For 10 films with (001) faces, the ionisation energy, surface energy and minimum direct gap were calculated with PBEsol in GPAW 26.7.0. The results are given in the following table.

```
crystal        crystal structure    film  ionisation energy (eV)  surface energy (J/m²)  minimum direct gap (eV)
PdPtTe4(001)              P2_1/c   6.6 Å                    4.85                   0.35                      0.4
ScAlN2(001)             I4_1/amd   4.2 Å                    3.69                   1.50                      1.1
Mg3Zn2O5(001)               Immm  15.0 Å                    4.31                   2.17                      1.3
Cs2Te(001)                  Pnma  11.4 Å                    3.02                   0.17                      1.8
TiO2(001)               P4_2/mnm   8.8 Å                    6.39                   1.30                      2.4
ScTaO4(001)                 P2/c  10.2 Å                    6.74                   1.45                      3.3
PbF2(001)                   Pnma  11.5 Å                    6.33                   0.20                      4.5
MgF2(001)                 rutile   4.6 Å                    7.53                   1.12                      5.7
LiCl(001)              rock salt  10.2 Å                    7.06                   0.17                      5.9
SrF2(001)                   Pnma   3.7 Å                    8.58                   0.39                      7.1
```

Of the crystals in the table, SrF2(001) has the highest ionisation energy, at 8.58 eV, and Cs2Te(001) has the lowest, at 3.02 eV. The data indicate that minimum direct gap and ionisation energy tend to increase together. A larger minimum direct gap is mostly accompanied by a higher ionisation energy. The tendency is not followed by Cs2Te(001) and PdPtTe4(001). Here Cs2Te(001) has the larger minimum direct gap, 1.8 eV compared with 0.4 eV, while its ionisation energy of 3.02 eV is lower than the value of 4.85 eV for PdPtTe4(001). Averaged over the 3 crystals that contain fluorine, the ionisation energy is 7.48 eV. For the others, the average is 5.15 eV.